**Table of bulk modulus, shear modulus, density and density of states near the Fermi level for crystals of three elements**

For 9 crystals of three elements, the table gives the bulk modulus, shear modulus, density and density of states near the Fermi level, all calculated in CP2K at the PBE+D3 level.

| crystal | structure | bulk modulus (GPa) | shear modulus (GPa) | density (g/cm³) | DOS within 0.2 eV of the Fermi level (states/eV per atom) |
|---|---|---|---|---|---|
| Al2TeSe2 | R-3m | 38.40 | 22.42 | 4.77 | 0.2 |
| GeSn2Sb | Cm | 52.50 | 20.59 | 6.79 | 0.5 |
| GaGeSn2 | Cm | 54.27 | 19.06 | 6.68 | 0.5 |
| GePb3C2 | Imm2 | 57.97 | 31.45 | 8.67 | 0.2 |
| Lu2BiAs | R-3m | 68.20 | 43.16 | 10.13 | 0.2 |
| Zn2HgSe3 | Immm | 71.54 | 28.37 | 7.63 | 0.4 |
| GaAlAs2 | P4/mmm | 79.73 | 22.26 | 5.44 | 0.5 |
| GeSn3C2 | Imm2 | 81.51 | 55.03 | 6.20 | 0.1 |
| SiSnC2 | R3m | 132.52 | 94.66 | 5.10 | 0.1 |

The shear modulus ranges from 19.06 GPa for GaGeSn2 up to 94.66 GPa for SiSnC2. On the whole, a higher density of states near the Fermi level goes along with a lower shear modulus in this table. Zn2HgSe3 and Al2TeSe2 go against the trend. With 0.4 states/eV per atom against 0.2 states/eV per atom, Zn2HgSe3 has the higher density of states near the Fermi level, yet its shear modulus of 28.37 GPa is higher than the 22.42 GPa of Al2TeSe2.